### A table of calculated basal-plane Drude plasma energy and formation energy for crystals of space group R-3m

For 13 crystals of space group R-3m, the basal-plane Drude plasma energy and formation energy were computed at the PBEsol level with the unnamed plane-wave code. The values are given in the table.

```
crystal   basal-plane Drude plasma energy (eV)  formation energy (eV/atom)
LuZrN2                                     6.5                       -1.96
LaZrN2                                     5.5                       -1.70
Sc3N2                                      3.6                       -1.67
Ti2CN                                      6.3                       -1.46
Sc2GeSe                                    3.1                       -1.31
Sc2GeTe                                    2.8                       -1.07
ZrNbC2                                     5.4                       -0.81
Ti3C2                                      3.4                       -0.81
TiVC2                                      4.7                       -0.75
Ta2Al3Ni                                   3.3                       -0.46
CuAgSn                                     7.2                        0.06
TaSiGe2                                    5.8                        0.20
InCd2N                                     5.6                        0.37
```

No clear relation between the basal-plane Drude plasma energy and the formation energy was found in this table. The crystals LaZrN2 and InCd2N had nearly the same basal-plane Drude plasma energy (5.5 eV and 5.6 eV) but clearly different values of formation energy (-1.70 eV/atom and 0.37 eV/atom). The highest formation energy in the table was found for InCd2N, at 0.37 eV/atom, and the lowest for LuZrN2, at -1.96 eV/atom. A mean formation energy of -1.49 eV/atom was found for the 3 crystals that contain zirconium, and one of -0.69 eV/atom for the rest.